The table covers 6 films with (110) faces that contain oxygen. Its columns give the work function, band gap and mean nearest-neighbour distance. Every value comes from a calculation with LDA in VASP.

| crystal | crystal structure | film | work function (eV) | band gap (eV) | mean nearest-neighbour distance (Å) |
|---|---|---|---|---|---|
| HfTi2N2O(110) | I4mm | 8.6 Å | 2.659 | 0.00 | 2.07 |
| Cd3CuO4(110) | – | 14 Å, Cu at the surface | 5.957 | 0.00 | 2.05 |
| Ti4SeO7(110) | – | 13 Å, Se at the surface | 5.688 | 0.00 | 1.95 |
| Cd3NiO4(110) | – | 14 Å, Ni at the surface | 5.425 | 0.00 | 2.04 |
| LiInO(110) | P4/mmm | 6.2 Å | 4.121 | 0.00 | 2.08 |
| Ti4SO7(110) | – | 13 Å, S at the surface | 5.989 | 0.00 | 1.93 |

In most pairs of crystals, the one with the larger work function has the smaller mean nearest-neighbour distance. Cd3CuO4(110) and Ti4SeO7(110) break the tendency. With 5.957 eV, the work function of Cd3CuO4(110) is larger than the 5.688 eV of Ti4SeO7(110). Its mean nearest-neighbour distance, 2.05 Å, is larger than the 1.95 Å of Ti4SeO7(110).